The density, Debye temperature and bulk modulus of crystals of two elements from calculation

The following table reports calculated values of the density, Debye temperature and bulk modulus for 9 crystals of two elements, obtained at the PET-OMAD-S level in UPET.

<table>
<tr><th>crystal</th><th>structure</th><th>density (g/cm³)</th><th>elastic Debye temperature (K)</th><th>bulk modulus (GPa)</th></tr>
<tr><td>Al2Mo</td><td>CdI2 type</td><td>5.57</td><td>504.86</td><td>155</td></tr>
<tr><td>Ir3Ru</td><td>Cu3Au type</td><td>20.30</td><td>493.48</td><td>373</td></tr>
<tr><td>NbSi</td><td>Cmcm</td><td>6.63</td><td>472.48</td><td>170</td></tr>
<tr><td>TaAs</td><td>I4_1md</td><td>12.44</td><td>349.49</td><td>179</td></tr>
<tr><td>LiGa3</td><td>Cu3Au type</td><td>5.66</td><td>228.64</td><td>65</td></tr>
<tr><td>InS</td><td>Pnnm</td><td>5.29</td><td>226.81</td><td>32</td></tr>
<tr><td>Ag3As</td><td>Cu3Au type</td><td>9.73</td><td>221.30</td><td>105</td></tr>
<tr><td>ScAu4</td><td>I4/m</td><td>16.11</td><td>219.74</td><td>142</td></tr>
<tr><td>CdS</td><td>zinc blende</td><td>4.85</td><td>213.09</td><td>60</td></tr>
</table>

CdS has the lowest Debye temperature in the table, 213.09 K, whereas that of Al2Mo, 504.86 K, is the highest. On the whole, the bulk modulus and the Debye temperature rise together: where the bulk modulus is higher, the Debye temperature is usually higher too. A counterexample is provided by TaAs, whose bulk modulus is higher than that of Al2Mo (179 GPa against 155 GPa) while its Debye temperature is lower (349.49 K against 504.86 K). A further exception is found in ScAu4 and LiGa3: ScAu4 has the higher bulk modulus (142 GPa against 65 GPa), yet its Debye temperature of 219.74 K is lower than the 228.64 K of LiGa3.